## The Grüneisen parameter, heat capacity at 300 K and Debye temperature of crystals that contain tellurium

The table below lists the Grüneisen parameter, heat capacity at 300 K and Debye temperature of 10 crystals that contain tellurium. I calculated all values with LDA in Quantum ESPRESSO 7.5.

| crystal | structure | Grüneisen parameter at 300 K | isobaric heat capacity at 300 K (J/(K·mol of atoms)) | elastic Debye temperature (K) |
|---|---|---|---|---|
| BaTe | rock salt | 1.4 | 25.01 | 181.4 |
| ZnTe | zinc blende | 0.8 | 24.06 | 232.4 |
| CaTe | rock salt | 1.5 | 24.50 | 260.8 |
| Be2TeS | P-4m2 | 0.9 | 19.54 | 452.3 |
| SrTe | rock salt | 1.4 | 24.87 | 217.8 |
| PbTe | rock salt | 1.9 | 25.35 | 193.1 |
| Be2TeSe | P-4m2 | 0.9 | 20.12 | 390.0 |
| Ba2TeSe | P4/mmm | 1.5 | 25.00 | 198.2 |
| Sr4TeS3 | Pm-3m | 1.6 | 24.41 | 299.8 |
| BeTe | zinc blende | 0.9 | 20.43 | 340.3 |

Of all the crystals in the table, PbTe has the largest Grüneisen parameter, 1.9. The smallest Grüneisen parameter, 0.8, belongs to ZnTe. Crystals with a larger Grüneisen parameter mostly turn out to have a higher heat capacity at 300 K as well. The tendency does not hold for Sr4TeS3 compared with BaTe. Although the Grüneisen parameter of Sr4TeS3 is larger (1.6 against 1.4), its heat capacity at 300 K, 24.41 J/(K·mol of atoms), is lower than the 25.01 J/(K·mol of atoms) of BaTe. A further case is Be2TeS compared with ZnTe. Here Be2TeS has the larger Grüneisen parameter (0.9, against 0.8 for ZnTe), and still its heat capacity at 300 K of 19.54 J/(K·mol of atoms) is lower than the 24.06 J/(K·mol of atoms) I obtained for ZnTe. Averaging the Grüneisen parameter gives 0.9 for the 3 crystals that contain beryllium and 1.4 for all the others.